For 9 films that contain oxygen, the ionisation energy, minimum direct gap and electron affinity were calculated with RPBE using VASP, and the results are given below. Prior to these calculations, all structures were relaxed with PBE.

| crystal | crystal structure | film | ionisation energy (eV) | minimum direct gap (eV) | electron affinity (eV) |
|---|---|---|---|---|---|
| YIn3O6(0001) | – | 10 Å, Y at the surface | 3.54 | 1.976 | 1.7 |
| CuBiSeO(100) | P4/nmm | 7.9 Å | 4.13 | 0.558 | 3.6 |
| InCu3O2(0001) | R-3m | 13.1 Å | 4.18 | 0.454 | 3.7 |
| KSeClO3(001) | – | 7 Å, Se at the surface | 5.65 | 1.149 | 4.5 |
| HfTiO4(001) | P2/c | 10.3 Å | 5.94 | 2.248 | 3.7 |
| Al2O3(100) | C2/m | 11.6 Å | 6.79 | 4.436 | 2.5 |
| SrMoO4(001) | I4_1/a | 12.2 Å | 7.04 | 3.651 | 3.4 |
| KClO4(001) | – | 7 Å, O at the surface | 7.35 | 5.487 | 1.9 |
| TiO2(010) | Pnma | 5.7 Å | 7.68 | 3.473 | 4.2 |

The largest minimum direct gap in the table is found for KClO4(001) (5.487 eV), the smallest for InCu3O2(0001) (0.454 eV). For most crystals in the table, a larger minimum direct gap is accompanied by a higher ionisation energy. Against this tendency, the ionisation energy of YIn3O6(0001) (3.54 eV) is lower than that of InCu3O2(0001) (4.18 eV), even though the minimum direct gap of YIn3O6(0001) (1.976 eV) is larger than that of InCu3O2(0001) (0.454 eV).